This table gives the net spin moment per atom and volume per atom for 11 crystals that contain hafnium. The values come from calculations with PBE, done in VASP 6.6.1. The mean atomic mass in the table was not calculated. It is taken from the formula.

| crystal | structure | mean atomic mass (u) | net moment per atom (μB) | volume per atom (Å³) |
|---|---|---|---|---|
| HfMnP | Pnma | 88.1 | 0.630 | 14.2 |
| Hf3Fe4Ge4 | Immm | 95.4 | 0.504 | 15.2 |
| Hf6Mn8Fe8Si7 | R3m | 74.3 | 0.322 | 13.1 |
| Hf3Mn2Cr | Fd-3m | 116.2 | 0.136 | 16.5 |
| HfTi2NbO8 | C222 | 41.3 | 0.060 | 12.8 |
| HfVSi8C10 | Cm | 28.7 | 0.049 | 11.2 |
| Sc2HfCoB4 | C2/m | 46.3 | 0.000 | 12.7 |
| Hf9V4Si | P6_3/mmc | 131.3 | 0.000 | 19.4 |
| Hf9CoRe4 | P6_3/mmc | 172.2 | 0.000 | 19.2 |
| Hf18Co5SiSn3 | Pm | 144.1 | 0.000 | 19.7 |
| HfNiGe | Pnma | 103.3 | 0.000 | 15.4 |

The volume per atom of Hf18Co5SiSn3 is 19.7 Å³, the largest in the table. The volume per atom of HfVSi8C10 is 11.2 Å³, the smallest. As a tendency, the volume per atom is larger in crystals whose mean atomic mass is higher. This does not hold for every pair. Sc2HfCoB4 does not fit the pattern when set beside HfTi2NbO8. Its mean atomic mass is higher (46.3 u against 41.3 u). Its volume per atom is smaller (12.7 Å³ against 12.8 Å³).